Ionisation energy and minimum direct gap across films with (010) faces

The table below lists the ionisation energy and minimum direct gap of 7 films with (010) faces, all calculated with HSE06+D3(BJ) in VASP 6.6.1. Structural relaxation was done separately, with PBE, before any of these values were calculated.

| crystal | crystal structure | film | ionisation energy (eV) | minimum direct gap (eV) |
|---|---|---|---|---|
| Sb4Te3S3(010) | C2/m | 8.2 Å | 5.58 | 2.0 |
| LaBO3(010) | P2_1/m | 5.1 Å | 7.64 | 5.3 |
| GaIn2AsP2(010) | Imm2 | 8.3 Å | 5.43 | 1.7 |
| Bi3SbTe5Se(010) | Cm | 8.6 Å | 5.47 | 1.6 |
| Zn2CdSe2S(010) | Cm | 6.1 Å | 6.39 | 2.8 |
| Ga3SbAs2(010) | Imm2 | 6.3 Å | 4.93 | 1.4 |
| Mg3ZnO4(010) | C2/m | 7.6 Å | 5.65 | 2.7 |

Broadly, the crystals with a higher ionisation energy are the ones with a larger minimum direct gap, though there are exceptions. It doesn't hold for Bi3SbTe5Se(010) and GaIn2AsP2(010). With 5.47 eV against 5.43 eV, Bi3SbTe5Se(010) has the higher ionisation energy of the two, yet its minimum direct gap (1.6 eV) is smaller than that of GaIn2AsP2(010) (1.7 eV). The mean ionisation energy is 5.33 eV among the 3 crystals that contain antimony and 6.28 eV among the remaining ones.